Using SIESTA with PBEsol, maximum gap near the Fermi level and maximum atomic spin moment were computed for 11 point defects in crystals that contain germanium, and these values make up the table below. Structural relaxation was not part of these runs: it had been done before with PBE.

```
crystal	crystal structure	defect	max. gap near the Fermi level (eV)	max. spin moment of an atom (μB)
Si5GeN8	I-4	Si vacancy (site 1 of 2), cell of 27 atoms	2.9	0.7
Mg2SiGeO6	Cm	Mg vacancy (6-fold site), cell of 29 atoms	2.8	0.5
Si3Ge3N8	Pm	Si vacancy (site 2 of 3), cell of 27 atoms	2.2	0.8
Ga4GeO8	C2/m	Ga vacancy (6-fold site), cell of 25 atoms	1.8	0.7
HfSiGe2Sn4O16	Fmmm	Sn vacancy (site 1 of 2), cell of 23 atoms	1.5	0.5
GeSnSe4	I-4	Ga-doped, cell of 30 atoms	1.3	0.1
Ge3N4	P6_3/m	Ge vacancy, cell of 41 atoms	1.1	0.8
Si2GeN4	Cc	N vacancy (site 3 of 4), cell of 27 atoms	1.0	0.3
K2GeAs2	Ibam	Se-doped, cell of 30 atoms	0.5	0.2
HfGeO4	Cmmm	6.25% N	0.5	0.7
CrGeTe3	–	V-doped, sheet, cell of 30 atoms	0.3	3.4
```

At the top of the range stands V-doped CrGeTe3, with a maximum atomic spin moment of 3.4 μB. At the bottom stands Ga-doped GeSnSe4, with 0.1 μB. No clear connection between maximum atomic spin moment and maximum gap near the Fermi level can be read from these values.